**Calculated electron affinity, band gap and ionisation energy of films that contain indium**

Here 13 films that contain indium are set out with their electron affinity, band gap and ionisation energy. None of these figures is measured: each was computed with HSEsol in VASP. The crystal structures had been relaxed beforehand with PBE.

| crystal | crystal structure | film | electron affinity (eV) | band gap (eV) | ionisation energy (eV) |
|---|---|---|---|---|---|
| Al3InSb2P2(010) | Cm | 6.3 Å | 4.76 | 0.9 | 5.7 |
| YIn2N3(010) | Immm | 9.7 Å | 3.48 | 1.2 | 4.7 |
| InP(110) | zinc blende | 8.4 Å | 3.81 | 1.9 | 5.7 |
| InN(11-20) | wurtzite | 7.2 Å | 4.79 | 1.2 | 6.0 |
| Ga4InAs5(100) | Imm2 | 4.1 Å | 3.52 | 2.2 | 5.7 |
| YScInN3(010) | Imm2 | 9.5 Å | 2.21 | 2.4 | 4.6 |
| YScAlInN4(010) | Cm | 8.8 Å | 2.59 | 2.2 | 4.8 |
| Al2InP3(11-20) | P3m1 | 4.0 Å | 3.50 | 2.9 | 6.4 |
| InAs(110) | zinc blende | 13.1 Å | 4.27 | 1.0 | 5.3 |
| In2SbAs(11-20) | P3m1 | 6.8 Å | 4.16 | 1.3 | 5.4 |
| InSb(110) | zinc blende | 9.4 Å | 3.77 | 1.2 | 5.0 |
| GaInSbAs(010) | Pmm2 | 11.0 Å | 4.12 | 0.7 | 4.9 |
| GaInSb2(11-20) | P3m1 | 9.1 Å | 3.76 | 1.4 | 5.2 |

No crystal in the table exceeds the electron affinity of InN(11-20), which is 4.79 eV, and none falls below that of YScInN3(010), which is 2.21 eV. As a general tendency, where the band gap is larger, the electron affinity is smaller. Compare InP(110) with YIn2N3(010): InP(110) has the larger band gap, 1.9 eV as against 1.2 eV, and yet its electron affinity (3.81 eV) is larger than that of YIn2N3(010) (3.48 eV). Likewise, InN(11-20) has a larger band gap than GaInSbAs(010) (1.2 eV and 0.7 eV respectively), while its electron affinity is larger (4.79 eV and 4.12 eV). The 3 crystals that contain yttrium have a mean electron affinity of 2.76 eV, while the others average 4.05 eV.